The density and volume per atom in this table come from optB88-vdW calculations in CP2K 2026.2 and cover 15 crystals that contain zinc. The mean atomic mass column comes from the chemical formula alone.

```
crystal	structure	density (g/cm³)	mean atomic mass (u)	volume per atom (Å³)
TiZnF6	R-3	3.77	28.40	12.5
Mg5ZnO6	Cmmm	4.01	23.57	9.8
Li2Zn2AsP	P-4m2	4.09	41.76	17.0
ScZn2S3F	P-6m2	4.33	41.56	16.0
Zn2Si2C3	R3m	4.59	31.85	11.5
Sr2ZnN2	I4/mmm	4.61	53.73	19.3
Zn2Cd2TeS3	R3m	4.73	72.42	25.4
MgZn3Te4	P3m1	4.86	91.36	31.2
ZnSi4PbN2	P-6m2	5.07	51.62	16.9
ZnPbTe2	P-6m2	5.54	131.94	39.6
ZnPbSe2	P-6m2	5.54	107.63	32.3
ZnSe	rock salt	6.07	72.18	19.7
ZrZn	CsCl type	6.94	78.30	18.7
ZnRu2Ge	P4/mmm	10.02	85.04	14.1
ZnPt3	Cu3Au type	17.65	162.66	15.3
```

The largest volume per atom in the table belongs to ZnPbTe2 (39.6 Å³), the smallest to Mg5ZnO6 (9.8 Å³). Crystals with a higher mean atomic mass mostly have a larger volume per atom as well, though not in every case.

ZnPt3 does not fit the trend. Compared with Zn2Cd2TeS3, its mean atomic mass is higher (162.66 u against 72.42 u), while its volume per atom is smaller (15.3 Å³ against 25.4 Å³). A further case is ZnRu2Ge compared with Li2Zn2AsP. Its mean atomic mass is higher (85.04 u versus 41.76 u), and still the volume per atom comes out smaller for ZnRu2Ge, at 14.1 Å³ against 17.0 Å³ for Li2Zn2AsP. Averaged over the 3 crystals that contain tellurium, the volume per atom is 32.1 Å³, against 16.9 Å³ for the rest.